Using MACE and MACE-MPA-0, we obtained the shear modulus and transverse speed of sound of 10 crystals that contain copper, listed in the table that follows.

| crystal | structure | shear modulus (GPa) | transverse speed of sound (km/s) |
|---|---|---|---|
| TiAlCu | I4mm | 66 | 3.515 |
| CoNiCu2 | Cmmm | 68 | 2.768 |
| CrCu2O4 | Imma | 36 | 2.560 |
| Cu2HgSnSe2S2 | Fmm2 | 18 | 1.750 |
| Cu2PtRh | P3m1 | 65 | 2.242 |
| Al8CuAg3 | C222 | 20 | 2.040 |
| CdCu3SiSnO8 | R3m | 30 | 2.255 |
| CoNiCuSn | P2_1/m | 50 | 2.309 |
| Cu3AgAu2Sn2 | Amm2 | 15 | 1.144 |
| MnCuS2 | R-3m | 32 | 2.637 |

Crystals with a higher shear modulus mostly show a higher transverse speed of sound too, although not every pair need follow this. Compare Cu2PtRh and MnCuS2. Cu2PtRh has the higher shear modulus, 65 GPa against 32 GPa, yet the transverse speed of sound of Cu2PtRh, at 2.242 km/s, is lower than the 2.637 km/s of MnCuS2. Looking at the transverse speed of sound, the largest value belongs to TiAlCu (3.515 km/s) and the smallest to Cu3AgAu2Sn2 (1.144 km/s).